For 10 point defects in crystals that contain cadmium, the table gives the outward shift of the neighbours and maximum shift of a host atom as calculated with CHGNet 0.3.0 in the chgnet package.

```
crystal	crystal structure	defect	mean outward shift of neighbours (Å)	max. shift of a host atom (Å)
Mg3CdS4	R3m	Mg-on-Cd antisite, −1.5% biaxial strain in the (111) plane, cell of 32 atoms	-0.09	0.089
CdCu2SnS4	I-42m	Cd vacancy, cell of 31 atoms	-0.04	0.098
ZnCd3SeS3	R3m	Se-on-S antisite, cell of 32 atoms	0.10	0.131
ZnCd3Se2S2	P3m1	Cd-on-Se antisite (next to 1 Cd and 3 Zn), cell of 32 atoms	0.16	0.171
MgCdO2	P3m1	Mg-on-Cd antisite, cell of 36 atoms	-0.19	0.202
Zn2Cd4Se5S	P3m1	Cd vacancy (site 3 of 4), cell of 35 atoms	-0.05	0.205
HgCdTe2	R3m	Hg-on-Te antisite (next to 1 Cd and 3 Hg), cell of 28 atoms	-0.03	0.244
Cd2SiGeO6	R3	Cd-on-Ge antisite, cell of 40 atoms	0.26	0.389
ZnCdSnO4	Pmma	Sn vacancy, cell of 27 atoms	0.29	0.668
Ga2CdSe4	I-4	Ga vacancy (site 1 of 2), cell of 34 atoms	-0.55	0.783
```

For maximum shift of a host atom, the values run between 0.089 Å for the Mg-on-Cd antisite in Mg3CdS4 and 0.783 Å for the Ga vacancy in Ga2CdSe4. In this table, maximum shift of a host atom and outward shift of the neighbours show no clear relation. A mean maximum shift of a host atom of 0.139 Å holds for the 5 crystals that contain sulfur, against 0.457 Å for the remaining ones.